For 17 crystals that contain gallium, the table lists formation energy and volume per atom. These are calculated values, obtained with PET-OMat-S in UPET 0.3.1. Just to be clear, the mean atomic masses are not computed results but are simply derived from the formulae.

```json
[
  {"crystal": "AlGa2Sb3", "structure": "Cc", "formation energy (eV/atom)": -0.142, "volume per atom (Å³)": 30.09, "mean atomic mass (u)": 88.6},
  {"crystal": "GaInAs2", "structure": "Pmc2_1", "formation energy (eV/atom)": -0.268, "volume per atom (Å³)": 26.63, "mean atomic mass (u)": 83.6},
  {"crystal": "SrGa2", "structure": "I4_1/amd", "formation energy (eV/atom)": -0.461, "volume per atom (Å³)": 25.90, "mean atomic mass (u)": 75.7},
  {"crystal": "Ga3SbAs2", "structure": "C222", "formation energy (eV/atom)": -0.246, "volume per atom (Å³)": 25.82, "mean atomic mass (u)": 80.1},
  {"crystal": "LaGa2", "structure": "P6/mmm", "formation energy (eV/atom)": -0.696, "volume per atom (Å³)": 24.15, "mean atomic mass (u)": 92.8},
  {"crystal": "Ga3AlAs4", "structure": "Pm", "formation energy (eV/atom)": -0.364, "volume per atom (Å³)": 23.74, "mean atomic mass (u)": 67.0},
  {"crystal": "AlGa3As2P2", "structure": "P3m1", "formation energy (eV/atom)": -0.410, "volume per atom (Å³)": 22.26, "mean atomic mass (u)": 56.0},
  {"crystal": "Al3GaB2As6", "structure": "P31m", "formation energy (eV/atom)": -0.160, "volume per atom (Å³)": 20.14, "mean atomic mass (u)": 51.8},
  {"crystal": "Ga3Sb3As2N4", "structure": "Cm", "formation energy (eV/atom)": 0.238, "volume per atom (Å³)": 18.61, "mean atomic mass (u)": 65.0},
  {"crystal": "Ga2AsN", "structure": "Pmc2_1", "formation energy (eV/atom)": -0.208, "volume per atom (Å³)": 17.03, "mean atomic mass (u)": 57.1},
  {"crystal": "Ga2AsN", "structure": "Pmn2_1", "formation energy (eV/atom)": -0.210, "volume per atom (Å³)": 16.88, "mean atomic mass (u)": 57.1},
  {"crystal": "GaPt7", "structure": "Fm-3m", "formation energy (eV/atom)": -0.216, "volume per atom (Å³)": 15.49, "mean atomic mass (u)": 179.4},
  {"crystal": "GaNiCu", "structure": "P3m1", "formation energy (eV/atom)": -0.044, "volume per atom (Å³)": 12.65, "mean atomic mass (u)": 64.0},
  {"crystal": "Al2GaInN4", "structure": "P3m1", "formation energy (eV/atom)": -0.772, "volume per atom (Å³)": 12.20, "mean atomic mass (u)": 36.8},
  {"crystal": "AlGa3In2N6", "structure": "C2/m", "formation energy (eV/atom)": -0.061, "volume per atom (Å³)": 10.71, "mean atomic mass (u)": 45.8},
  {"crystal": "Al6GaBN8", "structure": "F-43m", "formation energy (eV/atom)": -1.158, "volume per atom (Å³)": 10.20, "mean atomic mass (u)": 22.2},
  {"crystal": "Al7GaN8", "structure": "P4/mmm", "formation energy (eV/atom)": -1.120, "volume per atom (Å³)": 8.59, "mean atomic mass (u)": 23.2}
]
```

The volume per atom ranges from 8.59 Å³ for Al7GaN8 up to 30.09 Å³ for AlGa2Sb3. If you compare two crystals, the one with the larger volume per atom usually has the higher mean atomic mass as well. Take Ga3AlAs4 and GaPt7, which do not fit: the volume per atom of Ga3AlAs4 is larger (23.74 Å³, against 15.49 Å³ for GaPt7), whilst its mean atomic mass is lower (67.0 u, against 179.4 u). Split the table into the 7 crystals that contain nitrogen and the rest, and the mean volume per atom is 13.46 Å³ in the first group and 22.69 Å³ in the second.